Computed volume per atom and lattice parameter c for crystals of space group R-3m that contain cobalt

The table below gives the volume per atom and lattice parameter c of 6 crystals of space group R-3m that contain cobalt. All values were obtained from LDA calculations carried out in Quantum ESPRESSO.

| crystal | volume per atom (Å³) | c (Å) |
|---|---|---|
| In2Fe4Co | 12.8 | 18.138 |
| Al2Fe4Co | 10.8 | 17.090 |
| Ga2Fe4Co | 10.9 | 17.185 |
| CoPdO2 | 9.8 | 17.521 |
| Ti3TaCo12 | 10.8 | 24.269 |
| CoNiSi4 | 12.4 | 18.369 |

The lattice parameter c gives no useful indication of the volume per atom for the crystals listed here.